Below are the distance to the site's neighbours, change in volume per atom and maximum gap near the Fermi level of 10 point defects in crystals that contain tantalum. All values were calculated with PBEsol, using VASP.

<table>
<tr><th>crystal</th><th>crystal structure</th><th>defect</th><th>mean distance to neighbours (Å)</th><th>change in volume (%)</th><th>max. gap near the Fermi level (eV)</th></tr>
<tr><td>Li2TaNbO6</td><td>R3</td><td>Re-doped, cell of 40 atoms</td><td>1.9537</td><td>−0.462</td><td>1.910</td></tr>
<tr><td>LaTaSi2O8</td><td>I-4m2</td><td>25% Sb</td><td>1.9804</td><td>5.755</td><td>1.095</td></tr>
<tr><td>La2TaNbO8</td><td>C2</td><td>N-doped, cell of 24 atoms</td><td>1.9838</td><td>0.448</td><td>2.716</td></tr>
<tr><td>TaNbO5</td><td>Pmm2</td><td>10% N</td><td>1.9839</td><td>0.932</td><td>0.432</td></tr>
<tr><td>YScTa2O8</td><td>P2</td><td>W-doped, cell of 24 atoms</td><td>1.9842</td><td>−1.110</td><td>3.207</td></tr>
<tr><td>RbTaO3</td><td>C2/m</td><td>8.33% N</td><td>2.0193</td><td>0.966</td><td>2.336</td></tr>
<tr><td>LaTaO4</td><td>Cmc2_1</td><td>N-doped, cell of 24 atoms</td><td>2.0496</td><td>−0.440</td><td>2.027</td></tr>
<tr><td>Ba2TaBiO6</td><td>R-3</td><td>Pb-doped, cell of 40 atoms</td><td>2.3248</td><td>−0.280</td><td>1.435</td></tr>
<tr><td>Ta2O5</td><td>Cmmm</td><td>10% Cl</td><td>2.3857</td><td>6.090</td><td>2.609</td></tr>
<tr><td>KTaO3</td><td>cubic perovskite</td><td>25% Ba</td><td>2.8215</td><td>1.899</td><td>2.222</td></tr>
</table>

In this table, the maximum gap near the Fermi level and the distance to the site's neighbours show no clear relation. Highest value of maximum gap near the Fermi level: W-doped YScTa2O8, 3.207 eV. Lowest value: TaNbO5 with 10% N, 0.432 eV.